Crystals of space group R-3m: elastic constant C12, Young's modulus and elastic constant C11

Ran 10 crystals of space group R-3m in UPET with PET-OMAD-S. The table lists the resulting elastic constant C12, Young's modulus and elastic constant C11.

\begin{tabular}{lrrr}
\hline
crystal & C12 (GPa) & Young's modulus (GPa) & C11 (GPa) \\
\hline
HfTi4N5 & 134 & 396.53 & 456.95 \\
Ta2Nb3C5 & 175 & 365.27 & 466.84 \\
B6Bi & 126 & 272.27 & 330.85 \\
Co4CuPt3O8 & 132 & 261.95 & 348.50 \\
Ga4C3 & 110 & 221.17 & 292.52 \\
MgHfAs2 & 41 & 104.86 & 140.31 \\
Y4Se3 & 30 & 85.22 & 112.38 \\
Zn7Te6Se & 46 & 66.02 & 93.07 \\
ZrSn3Se8 & 21 & 52.93 & 67.63 \\
K4CdAs2 & 8 & 18.56 & 26.13 \\
\hline
\end{tabular}

Most crystals here follow one pattern. The higher the Young's modulus, the higher the elastic constant C11. A few break it. Not all pairs follow. For HfTi4N5, Young's modulus is 396.53 GPa and elastic constant C11 is 456.95 GPa. For Ta2Nb3C5, Young's modulus is 365.27 GPa and elastic constant C11 is 466.84 GPa. So the higher Young's modulus comes with the lower elastic constant C11 here. Largest value of Young's modulus is for HfTi4N5 (396.53 GPa). Smallest is for K4CdAs2 (18.56 GPa).